## Calculated density, elastic constant C12 and volume per atom of crystals that contain magnesium

The table below lists the density, elastic constant C12 and volume per atom of 10 crystals that contain magnesium, all calculated with MACE-MPA-0+D3(BJ) in MACE.

| crystal | density (g/cm³) | C12 (GPa) | volume per atom (Å³) |
|---|---|---|---|
| Mg3Zn4CdO8 (P3m1) | 4.78 | 107.30 | 12.492 |
| Mg2ZnCdO4 (P3m1) | 4.64 | 90.83 | 12.986 |
| Mg2Zn3HgS6 (P3m1) | 4.11 | 54.68 | 21.484 |
| Li2Mg2CO (R3m) | 2.29 | 49.38 | 10.932 |
| Mg5Zn3Se8 (R3m) | 5.09 | 45.37 | 19.355 |
| CaMgPCl (R3m) | 2.42 | 42.09 | 22.468 |
| MgAl2Se2S2 (R-3m) | 3.21 | 37.60 | 22.182 |
| CaMgPBr (R3m) | 3.05 | 37.03 | 23.829 |
| MgZnCdTe3 (P3m1) | 5.02 | 34.22 | 32.246 |
| CaMgPI (R3m) | 3.59 | 32.43 | 25.683 |

Of the crystals in the table, Mg3Zn4CdO8 has the highest elastic constant C12, at 107.30 GPa, and CaMgPI the lowest, at 32.43 GPa. As a rule, crystals with a higher elastic constant C12 tend to have a smaller volume per atom, though the tendency is not strict. The tendency breaks down for Mg2ZnCdO4 and Li2Mg2CO: Mg2ZnCdO4 has the higher elastic constant C12 of the two (90.83 GPa against 49.38 GPa), yet its volume per atom (12.986 Å³) is larger than that of Li2Mg2CO (10.932 Å³). A clear group trend appears in CaMgPCl 42.09 GPa, CaMgPBr 37.03 GPa, CaMgPI 32.43 GPa, where the elastic constant C12 decreases step by step as one element moves down its group. A useful split is between the 3 crystals that contain oxygen and the others. The mean elastic constant C12 is 82.50 GPa for the former and 40.49 GPa for the latter.